### Mean nearest-neighbour distance, density of states near the Fermi level and work function for a set of films with (010) faces

Calculations with PBEsol in the unnamed code give the mean nearest-neighbour distance, density of states near the Fermi level and work function for each of the 12 films with (010) faces in the table.

```
crystal          crystal structure                     film  mean nearest-neighbour distance (Å)  DOS within 0.2 eV of the Fermi level (states/eV per atom)  work function (eV)
Co2NF(010)                    C2/m                    8.5 Å                                1.864                                                      0.884               5.474
Cd5HgO6(010)                  C2/m                   15.0 Å                                2.291                                                      0.165               4.846
CoTe2(010)                       –   9 Å, Te at the surface                                2.471                                                      0.660               4.776
NiCu2Pt(010)                  C2/m                    6.6 Å                                2.464                                                      0.983               4.751
Ta2Mo2AsP3(010)                 Cm                    6.6 Å                                2.432                                                      0.571               4.694
TaNbAl6(010)                  C2/m                    9.6 Å                                2.688                                                      0.443               4.426
Ti2SiGe(010)                P2_1/m                    3.6 Å                                2.521                                                      0.996               4.198
Fe2SnSb3(010)                    –  13 Å, Sn at the surface                                2.508                                                      0.631               4.074
HfTa2NbC4(010)                C2/m                    7.9 Å                                2.147                                                      0.361               3.826
ScWO4(010)                    Cmmm                    3.5 Å                                1.969                                                      0.637               3.738
Zr4CN3(010)                   C2/m                    4.8 Å                                2.114                                                      0.682               3.492
ThWB4(010)                    Cmmm                    9.6 Å                                2.029                                                      0.425               3.177
```

The work function does not rise or fall with the density of states near the Fermi level in any consistent manner here.